For each of 8 crystals of space group R-3m, the table gives Debye temperature, longitudinal speed of sound, elastic constant C13 and volume per atom. Values are results of WC calculations carried out with SIESTA.

| crystal | elastic Debye temperature (K) | longitudinal speed of sound (km/s) | C13 (GPa) | volume per atom (Å³) |
|---|---|---|---|---|
| Na4HgSb2 | 156.70 | 2.831 | 7.3 | 33.040 |
| NaSbSe2 | 242.49 | 3.772 | 24.1 | 25.848 |
| ZnPbS2 | 266.93 | 4.337 | 65.5 | 20.524 |
| RbYS2 | 309.62 | 4.785 | 25.3 | 26.600 |
| NaYS2 | 365.74 | 5.257 | 23.9 | 22.287 |
| LiYS2 | 393.46 | 5.447 | 25.4 | 19.782 |
| NiO | 529.01 | 6.720 | 174.9 | 8.829 |
| MgGeN2 | 818.00 | 8.503 | 44.2 | 9.746 |

Crystals with a larger volume per atom tend to have a lower longitudinal speed of sound, though not in every case. A counterexample is RbYS2 against NaSbSe2: its volume per atom is larger (26.600 Å³ against 25.848 Å³), but its longitudinal speed of sound of 4.785 km/s is higher than the 3.772 km/s of NaSbSe2. The largest volume per atom in the table belongs to Na4HgSb2 (33.040 Å³), the smallest to NiO (8.829 Å³). The 3 crystals that contain sodium have a mean volume per atom of 27.058 Å³. For the others the mean is 17.096 Å³.